# Summary of minimum direct gaps in crystals that contain indium

The table lists the minimum direct gaps of 13 crystals that contain indium, calculated with r2SCANh in VASP 6.6.1. The structures had been relaxed beforehand with LDA. Mean atomic mass is set by the formula alone and is not a calculated quantity.

```
crystal     structure  minimum direct gap (eV)  mean atomic mass (u)
Ga5InAs3P3       P3m1                     1.19                  65.1
Y3InN4           Cmmm                     1.91                  54.7
GaInP2           P3m1                     1.85                  61.6
AlIn3O6            R3                     3.55                  46.7
Al5InN6         P-3m1                     4.91                  27.8
AlGaIn2O6          R3                     4.07                  42.2
Al3InN4          Cmmm                     4.91                  31.5
ScGaIn2O6          R3                     4.26                  44.0
Sc3InN4          Cmmm                     1.80                  38.2
ScIn3O6            R3                     3.87                  48.5
GaInAs2          P3m1                     0.78                  83.6
Al2InBAs4          Pm                     1.33                  59.9
GaIn2BiO6          R3                     3.58                  60.4
```

For GaInP2 and GaIn2BiO6, the mean atomic mass barely differs (61.6 u, 60.4 u), while the minimum direct gap does (1.85 eV, 3.58 eV). Across the table, mean atomic mass and minimum direct gap mostly move in opposite directions, a higher mean atomic mass usually meaning a smaller minimum direct gap. Despite a mean atomic mass of 48.5 u, higher than the 38.2 u of Sc3InN4, ScIn3O6 has a minimum direct gap of 3.87 eV, which is larger than the 1.80 eV of Sc3InN4. Averaged over the 3 entries that contain arsenic, the minimum direct gap is 1.10 eV. For the rest it is 3.47 eV.